The table lists the effective electron mass and band gap of 9 crystals that contain tantalum. All values were calculated with PBE in VASP 6.6.1. These calculations use structures that were relaxed with LDA.

<table>
<tr><th>crystal</th><th>structure</th><th>electron mass (mₑ)</th><th>band gap (eV)</th></tr>
<tr><td>Ta3SbO10</td><td>Pmm2</td><td>0.6</td><td>1.583</td></tr>
<tr><td>LaYTa2O8</td><td>C2</td><td>1.4</td><td>4.123</td></tr>
<tr><td>Na2Li2TaNb3O12</td><td>R3</td><td>1.3</td><td>3.233</td></tr>
<tr><td>Sr2TaBiO6</td><td>I4/m</td><td>0.6</td><td>2.588</td></tr>
<tr><td>LaTaO4</td><td>Cmc2_1</td><td>1.2</td><td>3.381</td></tr>
<tr><td>TaSn2BiO6</td><td>I4/m</td><td>0.4</td><td>1.093</td></tr>
<tr><td>Ca2TaBiO6</td><td>I4/m</td><td>0.7</td><td>2.415</td></tr>
<tr><td>TaPb2BiO6</td><td>I4/m</td><td>0.4</td><td>1.253</td></tr>
<tr><td>TaNbO5</td><td>Pmc2_1</td><td>0.7</td><td>2.775</td></tr>
</table>

LaYTa2O8 has the largest band gap here, 4.123 eV. TaSn2BiO6 has the smallest, 1.093 eV. Crystals with a larger band gap mostly have a larger effective electron mass as well. This is a tendency, not a strict rule. Compare Sr2TaBiO6 with Ca2TaBiO6. The band gap of Sr2TaBiO6 is larger, 2.588 eV against 2.415 eV. But the effective electron mass of Sr2TaBiO6 is smaller, 0.6 mₑ against 0.7 mₑ.